## Crystals that contain germanium: volume per atom, Poisson's ratio and maximum zone-centre phonon frequency without LO shift

Here we compare 20 crystals that contain germanium by their volume per atom, Poisson's ratio and maximum zone-centre phonon frequency without LO shift. All values come from calculations with PBE in CP2K.

```
crystal                volume per atom (Å³)  Poisson's ratio  max. phonon at Γ, no LO shift (cm⁻¹)
Ge3Sn2Pb3 (P3m1)                     34.529             0.31                                 188.0
Si3Ge (P-4m2)                        21.197             0.20                                 483.1
Si2Ge3Sn (I-4m2)                     24.495             0.21                                 376.8
SrScGeH (P-6m2)                      21.458             0.26                                 646.2
GeSnO4 (Cmmm)                        11.372             0.27                                 721.3
Si2Ge3Sn (Imm2)                      24.396             0.20                                 385.2
Ge3Pb (C2/m)                         28.664             0.27                                 245.7
SiGe7 (P-43m)                        23.525             0.20                                 359.9
ZrPtGe (half-Heusler)                20.004             0.31                                 204.9
Sc3AlGe (Pm-3m)                      25.312             0.24                                 372.9
SiGeO4 (Cmmm)                         8.930             0.22                                 837.0
Si7Ge (P-43m)                        20.782             0.20                                 495.9
Ge9Pb (Imm2)                         25.785             0.22                                 263.3
Si4GeC (P3m1)                        17.462             0.22                                 733.7
TiGeO4 (Cmmm)                        10.345             0.26                                 771.9
Ge3Pb (P-6m2)                        28.610             0.27                                 249.8
NiRuGe2 (P2_1)                       14.015             0.31                                 279.7
Ge2Se3S (C2)                         28.453             0.22                                 345.9
GeSiC2 (P-4m2)                       11.348             0.16                                 761.5
GeSn2C (P3m1)                        23.090             0.27                                 489.3
```

As a rule, the volume per atom is smaller where the maximum zone-centre phonon frequency without LO shift is higher. Si2Ge3Sn (I-4m2) runs against this tendency: its maximum zone-centre phonon frequency without LO shift is higher than that of ZrPtGe (376.8 cm⁻¹ against 204.9 cm⁻¹), yet its volume per atom is larger (24.495 Å³ against 20.004 Å³). If we average over the 3 crystals that contain oxygen, we obtain a maximum zone-centre phonon frequency without LO shift of 776.7 cm⁻¹. The remaining crystals give 404.8 cm⁻¹.